# Data on mean nearest-neighbour distance and density for crystals of space group P4/mmm

The table lists the mean nearest-neighbour distance and density of 7 crystals of space group P4/mmm, calculated with r2SCAN in VASP.

```
crystal     mean nearest-neighbour distance (Å)  density (g/cm³)
NaSnBi2                                  3.4200             8.04
NbAl2Ni9                                 2.4905             8.27
BaSr2Nb3O9                               2.1896             6.09
Hg4TeSe2S                                2.7397             9.47
ScP2S4Cl                                 2.3631             2.51
ScP2S4I                                  2.4157             3.08
ScP2S4Br                                 2.3908             2.79
```

Among these crystals, the density of Hg4TeSe2S is highest, at 9.47 g/cm³. That of ScP2S4Cl is lowest, at 2.51 g/cm³. A higher density mostly goes with a larger mean nearest-neighbour distance. The trend does not hold for BaSr2Nb3O9 and ScP2S4Br. Although the density of BaSr2Nb3O9 is higher (6.09 g/cm³ versus 2.79 g/cm³), its mean nearest-neighbour distance, 2.1896 Å, is smaller than that of ScP2S4Br, 2.3908 Å.